Results for films with (110) faces: ionisation energy, electron affinity and band gap

TPSS calculations in VASP give the ionisation energy, electron affinity and band gap shown below for 8 films with (110) faces. Relaxation of the structures was done earlier with r2SCAN.

| crystal | crystal structure | film | ionisation energy (eV) | electron affinity (eV) | band gap (eV) |
|---|---|---|---|---|---|
| SnO2(110) | rutile | 10.1 Å | 7.3 | 6.28 | 0.99 |
| ZnF2(110) | rutile | 13.6 Å | 8.2 | 4.84 | 3.36 |
| InN(110) | zinc blende | 12.5 Å | 5.1 | 4.71 | 0.34 |
| ZnO(110) | zinc blende | 11.3 Å | 5.8 | 4.68 | 1.15 |
| ZnSe(110) | zinc blende | 10.0 Å | 5.7 | 3.69 | 2.01 |
| LiInO2(110) | I4_1/amd | 6.1 Å | 5.4 | 3.60 | 1.84 |
| Na2PtH6(110) | Fm-3m | 10.2 Å | 6.4 | 2.38 | 4.03 |
| NaI(110) | rock salt | 11.3 Å | 5.6 | 2.12 | 3.52 |

The largest band gap belongs to Na2PtH6(110) (4.03 eV), the smallest to InN(110) (0.34 eV). A larger band gap mostly goes with a smaller electron affinity. An exception: ZnF2(110) has the larger band gap (3.36 eV against 1.15 eV for ZnO(110)) but a larger electron affinity (4.84 eV against 4.68 eV). For the 3 entries that contain oxygen, the mean band gap comes to 1.33 eV, compared with 2.65 eV for the rest.